Density, formation energy and mean nearest-neighbour distance for a set of crystals of space group P6_222

For this exercise I calculated the density, formation energy and mean nearest-neighbour distance of 18 crystals of space group P6_222 with MACE-MPA-0, running MACE, and collected the results in the table below. The mean atomic mass column is taken from the formula, not from the calculations.

```
crystal,mean atomic mass (u),density (g/cm³),formation energy (eV/atom),mean nearest-neighbour distance (Å)
LuPO4,45,5.4,-3.1726,1.66
GeO2,35,3.5,-1.7369,1.75
SnO2,50,3.6,-1.4366,1.95
CO2,15,2.8,-0.7167,1.41
Mg2Pt,81,7.0,-0.6792,2.74
MoSi2,51,6.3,-0.4795,2.54
NbGe2,79,8.1,-0.3674,2.71
CrSi2,36,5.0,-0.3164,2.45
TaGe2,109,11.1,-0.2324,2.70
LaAl2B,51,4.5,-0.2049,2.43
Mg2Ni,36,3.4,-0.1706,2.65
VGe2,65,7.4,-0.1629,2.60
VGa2,63,7.0,-0.1283,2.60
MoGe2,80,8.7,-0.1274,2.68
LaAl2C,51,4.9,-0.0234,2.34
VSn2,96,8.0,0.1965,2.90
MoSn2,111,9.4,0.2247,2.88
WPb2,199,14.9,1.0966,3.01
```

Of all entries, WPb2 has the highest density, at 14.9 g/cm³, and CO2 the lowest, at 2.8 g/cm³. A higher density tends to come with a higher mean atomic mass here, although the pattern is not strict.

Among the exceptions I count LuPO4 and LaAl2B. Here the crystal with the higher density, LuPO4 (5.4 g/cm³ against 4.5 g/cm³), has the lower mean atomic mass (45 u against 51 u). LaAl2B is less dense than LuPO4 even though its atoms are heavier. The reason is that they take up more room: 18.7 Å³ per atom against 13.8 Å³. Since density is the mean atomic mass divided by the volume per atom, this explains it fully. If I take only the 4 crystals that contain oxygen, the mean density is 3.8 g/cm³. Without them it is 7.5 g/cm³. Moving one element down its group gives VGe2 7.4 g/cm³, NbGe2 8.1 g/cm³, TaGe2 11.1 g/cm³. The density increases throughout.